### The band gap, mean nearest-neighbour distance and density of states near the Fermi level of films with (110) faces

The table below lists the band gap, mean nearest-neighbour distance and density of states near the Fermi level of 7 films with (110) faces, all calculated with r2SCAN in VASP.

```
crystal        crystal structure    film  band gap (eV)  mean nearest-neighbour distance (Å)  DOS within 0.2 eV of the Fermi level (states/eV per atom)
Cs2WCl6(110)               Fm-3m  14.3 Å          0.000                               2.6468                                                      1.540
TaW(110)                    Cmme   7.9 Å          0.000                               2.6401                                                      0.888
TiCu2AgW(110)               I4mm   7.7 Å          0.000                               2.5878                                                      0.879
AlGaNi2(110)             Heusler   4.1 Å          0.000                               2.4657                                                      0.709
ZnNi(110)                 P4/mmm   5.7 Å          0.000                               2.4404                                                      0.495
BeNi(110)              CsCl type   7.3 Å          0.000                               2.2199                                                      0.465
TiTaC2(110)               P4/mmm   4.4 Å          0.000                               2.1373                                                      0.329
```

For the mean nearest-neighbour distance, the extremes are Cs2WCl6(110) (2.6468 Å) and TiTaC2(110) (2.1373 Å), the former being the largest and the latter the smallest. If we rank the table by density of states near the Fermi level, we recover precisely the ranking by mean nearest-neighbour distance. The mean nearest-neighbour distance hardly separates Cs2WCl6(110) (2.6468 Å) from TaW(110) (2.6401 Å). The density of states near the Fermi level, by contrast, does: 1.540 states/eV per atom against 0.888 states/eV per atom.